**Computed mean nearest-neighbour distance and energy above the bulk for single layers that contain sulfur**

We calculated the mean nearest-neighbour distance and energy above the bulk of 18 single layers that contain sulfur using PET-MAD-S 1.6+D3(BJ) as implemented in UPET 0.3.1, and the results are collected in the following table.

| crystal | mean nearest-neighbour distance (Å) | energy above the bulk (J/m²) |
|---|---|---|
| SiPbCS | 2.028 | 0.274 |
| P2S3 | 2.122 | 0.282 |
| SnSeS | 2.624 | 0.294 |
| InS | 2.523 | 0.301 |
| Sb4Te3S3 | 2.751 | 0.307 |
| ZrSnSe3S | 2.645 | 0.313 |
| Ge2SnSe3S3 | 2.496 | 0.325 |
| ZrHf3Se4S4 | 2.585 | 0.333 |
| ZrHf4S10 | 2.542 | 0.338 |
| TiSn2S6 | 2.501 | 0.339 |
| GeSeS | 2.467 | 0.348 |
| SiSeS | 2.370 | 0.352 |
| Sb2Te2S | 2.897 | 0.403 |
| HfPt2S6 | 2.411 | 0.421 |
| NbReMoS6 | 2.401 | 0.475 |
| W2MoSe2S4 | 2.429 | 0.479 |
| WMoTe2S2 | 2.510 | 0.487 |
| ZnIn2S4 | 2.401 | 0.567 |

The highest energy above the bulk in the table is found for ZnIn2S4, at 0.567 J/m², and the lowest for SiPbCS, at 0.274 J/m². The energy above the bulk does not follow the mean nearest-neighbour distance in any evident way across this set. A similar mean nearest-neighbour distance, 2.542 Å for ZrHf4S10 and 2.510 Å for WMoTe2S2, does not imply a similar energy above the bulk: the values are 0.338 J/m² and 0.487 J/m².